Mean nearest-neighbour distance, band gap and density across crystals that contain zinc

For 13 crystals that contain zinc, mean nearest-neighbour distance, band gap and density were calculated with PBE+D3(BJ) using VASP. The results are tabulated below.

\begin{tabular}{lrrr}
\hline
crystal & mean nearest-neighbour distance (Å) & band gap (eV) & density (g/cm³) \\
\hline
ZnCl2 (Pna2\_1) & 2.2844 & 3.989 & 3.07 \\
ZnGa2S4 (P-42m) & 2.3029 & 2.128 & 3.88 \\
MgZnSeS (P3m1) & 2.3895 & 2.038 & 3.70 \\
MgZnGe4O10 (Amm2) & 1.8887 & 1.623 & 5.07 \\
MgZn2O3 (Ama2) & 1.9765 & 1.571 & 3.80 \\
Zn2PbI6 (R3m) & 2.9807 & 1.385 & 5.91 \\
ZnGa2S4 (spinel) & 2.3664 & 1.382 & 4.27 \\
MgZn3O4 (P3m1) & 1.9830 & 1.180 & 4.90 \\
ZnCdTe2 (P-4m2) & 2.6945 & 0.882 & 5.74 \\
ZnHg2Te3 (C2) & 2.6970 & 0.276 & 8.15 \\
Zn4AsI5 (I4/mmm) & 2.6918 & 0.000 & 5.37 \\
ZnCdAsBr (R3m) & 2.5080 & 0.000 & 4.82 \\
Zn5CdTe6 (Amm2) & 2.5614 & 0.000 & 5.40 \\
\hline
\end{tabular}

The density and the mean nearest-neighbour distance largely follow each other: a higher density usually comes with a larger mean nearest-neighbour distance. An exception: the density of MgZnGe4O10 is higher than that of MgZnSeS (5.07 g/cm³ against 3.70 g/cm³), whereas its mean nearest-neighbour distance is smaller (1.8887 Å against 2.3895 Å).